## Table of lattice parameter b and lattice parameter c for crystals of space group Pmm2 that contain carbon

In the table I have put together the lattice parameter b and lattice parameter c of 8 crystals of space group Pmm2 that contain carbon. I calculated every value myself in CP2K at the rev-vdW-DF2 level.

```
crystal,b (Å),c (Å)
TaWCN,2.936,5.0667
NbWCN,2.939,5.1181
SiSnC2,3.105,7.4567
SiPbC2,3.177,7.4847
TiSiC2,2.975,5.9070
TaSiC2,2.910,6.1644
HfSiC2,3.075,6.0984
ZrSiC2,3.088,6.1963
```

Crystals with a larger lattice parameter c mostly have a larger lattice parameter b as well, though this is a tendency and not a strict rule. An example that breaks the pattern is TaSiC2 compared with NbWCN. Its lattice parameter c (6.1644 Å) is larger than that of NbWCN (5.1181 Å), and still its lattice parameter b (2.910 Å) is smaller than the 2.939 Å of NbWCN. The lattice parameter b ranges from 2.910 Å for TaSiC2 to 3.177 Å for SiPbC2.